# Volume per atom, Young's modulus and elastic constant C11 of crystals that contain chlorine

Calculated volume per atom, Young's modulus and elastic constant C11 for 6 crystals that contain chlorine follow. Method: PBE, program: CP2K.

| crystal | structure | volume per atom (Å³) | Young's modulus (GPa) | C11 (GPa) |
|---|---|---|---|---|
| Co2NCl | P-4m2 | 12.918 | 77 | 201.12 |
| Li6HgCl8 | Fm-3m | 19.443 | 37 | 39.44 |
| K2InAgCl6 | Fm-3m | 29.130 | 21 | 43.58 |
| K2ReCl6 | Fm-3m | 28.326 | 17 | 19.73 |
| Tl2ICl | P4/mmm | 40.958 | 17 | 24.22 |
| K2WCl6 | Fm-3m | 27.669 | 17 | 19.43 |

As a rule, the volume per atom is smaller in crystals whose Young's modulus is higher. An exception: K2InAgCl6 has a higher Young's modulus than K2WCl6 (21 GPa, 17 GPa), while its volume per atom of 29.130 Å³ is larger than the 27.669 Å³ of K2WCl6.